## Band gaps in a set of crystals that contain antimony

The table covers 18 crystals that contain antimony. Its columns give the band gaps, computed with PBE+D3 in SIESTA. The geometries come from an earlier relaxation with PBEsol. One column is different: the mean atomic mass is taken from the formula, not from the calculations.

| crystal | structure | mean atomic mass (u) | band gap (eV) |
|---|---|---|---|
| In5Sb2P3 | I-4m2 | 91 | 0.000 |
| ZnSnSb2 | I-42d | 107 | 0.000 |
| Ga6Sb3As2P | Cm | 80 | 0.000 |
| AlGaInSb3 | P3m1 | 96 | 0.000 |
| AlIn2SbAs2 | Imm2 | 88 | 0.145 |
| Ga5SbAs4 | Cm | 77 | 0.238 |
| AlGaSbAs | Pmm2 | 73 | 0.278 |
| Al3Ga2SbAs4 | R3m | 64 | 0.289 |
| Ga3SbAsP | Cm | 73 | 0.344 |
| AlGaInSb3 | Imm2 | 96 | 0.352 |
| GaAlSb2 | P3m1 | 85 | 0.426 |
| Ga3SbAsP | Imm2 | 73 | 0.437 |
| Al2GaInSb4 | Cm | 91 | 0.536 |
| Al3InSb2As2 | C2 | 74 | 1.198 |
| AlSb | zinc blende | 74 | 1.266 |
| KSbO3 | Fd-3m | 42 | 1.315 |
| KSbO3 | R-3 | 42 | 2.947 |
| SbPO4 | P2_1/m | 36 | 3.612 |

Compare the band gap with the mean atomic mass. In most cases the crystal whose band gap is larger has the lower mean atomic mass. Al2GaInSb4 is an exception. Its band gap is larger than that of AlGaSbAs (0.536 eV against 0.278 eV). Yet its mean atomic mass is higher: 91 u against 73 u. Likewise, compare AlGaInSb3 (Imm2) with Ga6Sb3As2P. With 0.352 eV, AlGaInSb3 (Imm2) has the larger band gap, while Ga6Sb3As2P has 0.000 eV. Still, the mean atomic mass of AlGaInSb3 (Imm2) is higher: 96 u, whereas Ga6Sb3As2P has 80 u.